Calculations with PBE in VASP 6.6.1 give the formation energy, volume per atom and density of the 11 crystals of four elements shown in the table. Note on the columns: the mean atomic mass is obtained from the formula, not from the calculations.

| crystal | structure | formation energy (eV/atom) | volume per atom (Å³) | density (g/cm³) | mean atomic mass (u) |
|---|---|---|---|---|---|
| GaIn4Sb3As2 | R3m | -0.126 | 32.6 | 5.32 | 104 |
| BiSbSe2O2 | Cmmm | -0.485 | 21.6 | 6.67 | 87 |
| Hf5SN5O | Cm | -1.820 | 13.1 | 10.65 | 84 |
| Hf2TaNb2N5 | Imm2 | -1.297 | 11.2 | 11.82 | 79 |
| CuAg2Br2Cl | P3m1 | -0.318 | 22.1 | 5.94 | 79 |
| ScGaGeSe4 | I-4m2 | -0.697 | 23.2 | 5.14 | 72 |
| HfCd2PbO6 | I4/m | -1.595 | 13.7 | 8.57 | 71 |
| Sr2RuPbO6 | P4/mmm | -1.655 | 14.5 | 6.62 | 58 |
| Ti2V2NiSi3 | Pm | -0.517 | 14.0 | 5.06 | 43 |
| Mg2GaInO5 | P6_3/mmc | -2.169 | 12.1 | 4.76 | 35 |
| CaAlSiH | P3m1 | -0.396 | 17.5 | 2.28 | 24 |

Of all entries, GaIn4Sb3As2 has the largest volume per atom (32.6 Å³) and Hf2TaNb2N5 the smallest (11.2 Å³). In general, the larger the volume per atom, the higher the formation energy, although the trend is not strict.

Compare ScGaGeSe4 and CaAlSiH: the volume per atom is 23.2 Å³ for ScGaGeSe4 and 17.5 Å³ for CaAlSiH, so ScGaGeSe4 has the larger volume per atom. Its formation energy, however, is lower: -0.697 eV/atom against -0.396 eV/atom. Another counterexample follows from the values for Hf5SN5O and Hf2TaNb2N5. The volume per atom is 13.1 Å³ for Hf5SN5O and 11.2 Å³ for Hf2TaNb2N5, and the formation energy is -1.820 eV/atom for Hf5SN5O and -1.297 eV/atom for Hf2TaNb2N5, so Hf5SN5O has the larger volume per atom but its formation energy is lower.